Here we look at 6 films that contain silicon. For each one the table gives ionisation energy and minimum direct gap, calculated with rVV10 using VASP. The atomic positions and cell shapes had already been relaxed with PBEsol. The present calculations start from those structures.

| crystal | crystal structure | film | ionisation energy (eV) | minimum direct gap (eV) |
|---|---|---|---|---|
| SiO2(101) | rutile | 4.5 Å | 7.7 | 5.2 |
| In2Si2O7(110) | C2/m | 15.6 Å | 7.4 | 2.4 |
| CdCu2SiTe4(100) | I-42m | 15.2 Å | 5.3 | 0.7 |
| SiGeSn(010) | Cm | 4.2 Å, H-capped | 5.0 | 1.9 |
| SiGe5C6(10-10) | P31m | 14.3 Å | 4.6 | 0.8 |
| Ti2SiO3(11-20) | – | 8 Å, Si at the surface | 4.3 | 0.4 |

The minimum direct gap and the ionisation energy tend to move together. A crystal with a larger minimum direct gap usually has a higher ionisation energy as well. The tendency does not hold everywhere. Take SiGeSn(010) and CdCu2SiTe4(100). The minimum direct gap of SiGeSn(010) is 1.9 eV and that of CdCu2SiTe4(100) is 0.7 eV, so SiGeSn(010) has the larger minimum direct gap. Even so, the ionisation energy of SiGeSn(010) is lower than that of CdCu2SiTe4(100), 5.0 eV compared with 5.3 eV.